### Calculated mean nearest-neighbour distance and density for crystals that contain tungsten

The table lists the mean nearest-neighbour distance and density of 17 crystals that contain tungsten, calculated with PET-OMAD-S in UPET. We obtain the mean atomic mass from the formula, not from the calculations.

```
crystal            mean nearest-neighbour distance (Å)  density (g/cm³)  mean atomic mass (u)
WMo2O9 (P-3m1)                                   1.897            5.257                    43
WSi2C3 (I-4m2)                                   1.912            6.858                    46
Ru3WO8 (C2/m)                                    1.943            8.045                    51
Nb3WO8 (C2/m)                                    1.994            7.111                    49
Ca2ZnWO6 (P2_1/c)                                2.015            6.113                    43
Ta2WN3 (P3)                                      2.062           14.733                    98
TiWN (P3m1)                                      2.083           11.436                    82
Ta3VW2C6 (P-6)                                   2.103           12.809                    86
WMoN2 (Imm2)                                     2.159           12.788                    77
WN (WC type)                                     2.185           16.254                    99
Ti3WSi4 (Pmmm)                                   2.550            6.402                    55
Hf2TiWSi8 (C222)                                 2.562            7.689                    68
NbW3Si8 (Cmmm)                                   2.612            8.832                    72
TiAlRuW (F-43m)                                  2.677           10.110                    90
TiTa2Al8W (Imm2)                                 2.695            7.229                    67
TiW2 (Fmmm)                                      2.712           14.667                   139
Ta3W2 (Fmmm)                                     2.748           17.981                   182
```

The table shows a tendency for the mean atomic mass to increase with the mean nearest-neighbour distance. Compare TiTa2Al8W with Ta2WN3: TiTa2Al8W has the larger mean nearest-neighbour distance (2.695 Å versus 2.062 Å) but the lower mean atomic mass (67 u versus 98 u). The tendency fails again for Ti3WSi4 against TiWN. With 2.550 Å, Ti3WSi4 has a larger mean nearest-neighbour distance than TiWN with 2.083 Å, while its mean atomic mass, 55 u, is lower than the 82 u of TiWN. The mean nearest-neighbour distance barely separates TiTa2Al8W (2.695 Å) from TiW2 (2.712 Å), while the mean atomic mass does: 67 u against 139 u. WMo2O9 shows the smallest mean nearest-neighbour distance, 1.897 Å, and Ta3W2 the largest, 2.748 Å.